## Computed bulk modulus, longitudinal speed of sound and formation energy of selected crystals that contain magnesium

Here we collect calculated bulk modulus, longitudinal speed of sound and formation energy for 13 crystals that contain magnesium. The calculations used PBEsol and were run in the unnamed code.

| crystal | structure | bulk modulus (GPa) | longitudinal speed of sound (km/s) | formation energy (eV/atom) |
|---|---|---|---|---|
| MgCdHg3Te5 | Imm2 | 40 | 2.94 | -0.32 |
| MgAg2SnTe3S | Cc | 42 | 3.33 | -0.32 |
| Mg6Te5Se | C2/m | 52 | 4.50 | -0.89 |
| MgCu2SiSe4 | I-42m | 68 | 4.59 | -0.52 |
| Mg2ZnCd3O6 | Cm | 112 | 5.20 | -1.59 |
| LiMg2GaS4 | I-42m | 51 | 5.57 | -1.23 |
| MgSeO4 | Cmcm | 63 | 5.61 | -1.48 |
| MgScGe | P6_3/mmc | 75 | 5.77 | -0.51 |
| MgVS2 | C2/m | 92 | 6.75 | -1.08 |
| Mg3Zn2CdO6 | P3m1 | 163 | 6.89 | -1.96 |
| Mg2HfSiO6 | R3 | 162 | 7.01 | -2.96 |
| MgSb2O6 | P4_2/mnm | 173 | 7.13 | -1.81 |
| Mg4VO5 | I4/m | 166 | 8.99 | -2.51 |

Compare Mg2HfSiO6 and MgSb2O6. Their longitudinal speeds of sound are almost equal, 7.01 km/s and 7.13 km/s, while the formation energy is -2.96 eV/atom for Mg2HfSiO6 and -1.81 eV/atom for MgSb2O6. Crystals with a higher longitudinal speed of sound mostly have a lower formation energy, though this is a tendency and not a strict rule. The trend does not hold for MgScGe and Mg2ZnCd3O6. The longitudinal speed of sound is 5.77 km/s for MgScGe and 5.20 km/s for Mg2ZnCd3O6, while the formation energy is -0.51 eV/atom and -1.59 eV/atom respectively, so the formation energy of MgScGe is higher. If we separate out the 6 crystals that contain oxygen, their mean formation energy comes to -2.05 eV/atom, against -0.70 eV/atom for the rest. Whether all of these crystals can be made is not something these calculations show, and some of them exist only on paper.